Here we list band gaps for 11 crystals that contain silicon. The calculations used optB88-vdW and were run in VASP. The structures used here come from an earlier relaxation with r2SCAN. Mean atomic mass comes from the chemical formula, not from the calculations.

| crystal | band gap (eV) | mean atomic mass (u) |
|---|---|---|
| Zr2TiTaSi4 (Pmm2) | 0.00 | 65.45 |
| SnSiO4 (P321) | 2.31 | 35.13 |
| Sc2Si2O7 (C2/m) | 4.36 | 23.46 |
| MoSiC2 (R3m) | 0.00 | 37.01 |
| HfV2SiC4 (P3m1) | 0.00 | 44.56 |
| V5SiB2 (I4/mcm) | 0.00 | 38.05 |
| Zr2TiWSi4 (Pmm2) | 0.00 | 65.81 |
| ZrSiO4 (P321) | 4.42 | 30.55 |
| SiGe (wurtzite) | 0.47 | 50.36 |
| TiSiO4 (P321) | 3.68 | 23.32 |
| Si3Ge5 (P3m1) | 0.18 | 55.93 |

- Sorting by mean atomic mass roughly reverses the order by band gap. Crystals with a higher mean atomic mass mostly have a smaller band gap.
- The trend does not hold for SiGe and MoSiC2. Mean atomic mass: 50.36 u for SiGe, 37.01 u for MoSiC2. Band gap: 0.47 eV for SiGe, 0.00 eV for MoSiC2. So SiGe has the higher mean atomic mass, but its band gap is larger.
- 4 crystals in the table contain oxygen. Their mean band gap is 3.69 eV, against 0.09 eV for the rest.